### Lattice parameter a and elastic constant C11 of crystals of the ReO3 type

This table holds calculated lattice parameter a and elastic constant C11 for 9 crystals of the ReO3 type. The method is PET-MAD-S 1.6, and the program is UPET 0.3.1. Mean atomic mass comes straight from the formula, not from the calculations.

| crystal | a (Å) | mean atomic mass (u) | C11 (GPa) |
|---|---|---|---|
| WSe3 | 4.8895 | 105 | 176.39 |
| YF3 | 4.3471 | 36 | 209.17 |
| WS3 | 4.6619 | 70 | 242.21 |
| InF3 | 4.1320 | 43 | 245.44 |
| ScF3 | 4.0305 | 25 | 246.63 |
| AlF3 | 3.5991 | 21 | 313.87 |
| MoO3 | 3.7915 | 36 | 532.90 |
| OsO3 | 3.7315 | 60 | 561.14 |
| TcO3 | 3.7325 | 36 | 568.95 |

Crystals with a larger lattice parameter a mostly have a lower elastic constant C11. Compare TcO3 and AlF3. The lattice parameter a of TcO3 is larger, 3.7325 Å against 3.5991 Å, but its elastic constant C11 is higher: 568.95 GPa against 313.87 GPa. The elastic constant C11 ranges from 176.39 GPa for WSe3 up to 568.95 GPa for TcO3.